**Table of minimum optical phonon frequency, maximum zone-centre phonon frequency without LO shift and mean nearest-neighbour distance for elemental crystals**

Listed below are 13 elemental crystals with their minimum optical phonon frequency, maximum zone-centre phonon frequency without LO shift and mean nearest-neighbour distance. The values were calculated in VASP at the PBEsol level.

```json
[
  {"crystal": "Si", "structure": "R-3", "min. optical phonon at Γ (cm⁻¹)": 119.50, "max. phonon at Γ, no LO shift (cm⁻¹)": 482, "mean nearest-neighbour distance (Å)": 2.3599},
  {"crystal": "Cu", "structure": "R-3m", "min. optical phonon at Γ (cm⁻¹)": 100.33, "max. phonon at Γ, no LO shift (cm⁻¹)": 235, "mean nearest-neighbour distance (Å)": 2.5178},
  {"crystal": "Ru", "structure": "Fmm2", "min. optical phonon at Γ (cm⁻¹)": 82.01, "max. phonon at Γ, no LO shift (cm⁻¹)": 272, "mean nearest-neighbour distance (Å)": 2.5776},
  {"crystal": "Al", "structure": "R-3m", "min. optical phonon at Γ (cm⁻¹)": -54.24, "max. phonon at Γ, no LO shift (cm⁻¹)": 420, "mean nearest-neighbour distance (Å)": 2.6087},
  {"crystal": "Rh", "structure": "hcp", "min. optical phonon at Γ (cm⁻¹)": 159.39, "max. phonon at Γ, no LO shift (cm⁻¹)": 255, "mean nearest-neighbour distance (Å)": 2.6632},
  {"crystal": "Ta", "structure": "P6/mmm", "min. optical phonon at Γ (cm⁻¹)": -113.62, "max. phonon at Γ, no LO shift (cm⁻¹)": 153, "mean nearest-neighbour distance (Å)": 2.6987},
  {"crystal": "Pt", "structure": "Cmcm", "min. optical phonon at Γ (cm⁻¹)": -46.99, "max. phonon at Γ, no LO shift (cm⁻¹)": 181, "mean nearest-neighbour distance (Å)": 2.7250},
  {"crystal": "Ag", "structure": "R-3m", "min. optical phonon at Γ (cm⁻¹)": 59.97, "max. phonon at Γ, no LO shift (cm⁻¹)": 152, "mean nearest-neighbour distance (Å)": 2.8500},
  {"crystal": "Sb", "structure": "I4_1/amd", "min. optical phonon at Γ (cm⁻¹)": 59.54, "max. phonon at Γ, no LO shift (cm⁻¹)": 109, "mean nearest-neighbour distance (Å)": 3.0830},
  {"crystal": "Sm", "structure": "hcp", "min. optical phonon at Γ (cm⁻¹)": 42.57, "max. phonon at Γ, no LO shift (cm⁻¹)": 90, "mean nearest-neighbour distance (Å)": 3.6386},
  {"crystal": "Sr", "structure": "P6_3/mmc", "min. optical phonon at Γ (cm⁻¹)": 29.05, "max. phonon at Γ, no LO shift (cm⁻¹)": 97, "mean nearest-neighbour distance (Å)": 4.1765},
  {"crystal": "Ba", "structure": "P6_3/mmc", "min. optical phonon at Γ (cm⁻¹)": 21.88, "max. phonon at Γ, no LO shift (cm⁻¹)": 77, "mean nearest-neighbour distance (Å)": 4.3614},
  {"crystal": "K", "structure": "hcp", "min. optical phonon at Γ (cm⁻¹)": 33.00, "max. phonon at Γ, no LO shift (cm⁻¹)": 77, "mean nearest-neighbour distance (Å)": 4.6079}
]
```

In most cases, a higher maximum zone-centre phonon frequency without LO shift went with a smaller mean nearest-neighbour distance. The tendency did not hold for Al and Cu. Al had a maximum zone-centre phonon frequency without LO shift of 420 cm⁻¹ and a mean nearest-neighbour distance of 2.6087 Å, while Cu had 235 cm⁻¹ and 2.5178 Å, so the higher maximum zone-centre phonon frequency without LO shift came with the larger mean nearest-neighbour distance. The calculated mean nearest-neighbour distance was largest for K (4.6079 Å) and smallest for Si (2.3599 Å).

Negative entries in the phonon table denoted imaginary frequencies. Their presence indicated that the structure was not stable in the form computed.